Here you will find 8 point defects in crystals that contain silicon, each with its maximum shift of a host atom and defect formation energy as calculated in UPET at the PET-OMat-S level.

| crystal | crystal structure | defect | max. shift of a host atom (Å) | defect formation energy (eV) |
|---|---|---|---|---|
| TiNiSi2 | P4/mmm | Ni-on-Si antisite, cell of 32 atoms | 0.20 | -0.8 |
| SiGe7 | P3m1 | Ge-on-Si antisite, cell of 72 atoms | 0.05 | -0.1 |
| BaMg2Zn2Si3 | P-4m2 | Si vacancy (5-fold site), cell of 31 atoms | 0.30 | 1.0 |
| Pt4SiGe | Cmmm | Pt-on-Si antisite, cell of 24 atoms | 0.33 | 2.8 |
| KAlSiO4 | P6_3 | Al interstitial, cell of 43 atoms | 2.49 | 2.8 |
| Si3Ge3N8 | R3 | N vacancy (next to 2 Ge and 1 Si), cell of 27 atoms | 0.17 | 2.8 |
| Mg2SiO4 | spinel | Mg-on-Si antisite, cell of 56 atoms | 0.26 | 5.9 |
| SiGe5N8 | Pm | Ge vacancy (site 3 of 5), cell of 27 atoms | 0.12 | 8.9 |

In this table, the maximum shift of a host atom and the defect formation energy show no clear relation. The largest maximum shift of a host atom belongs to the Al interstitial in KAlSiO4, and the smallest to the Ge-on-Si antisite in SiGe7.

The defects are neutral, and their energies are for atoms exchanged with the pure elements.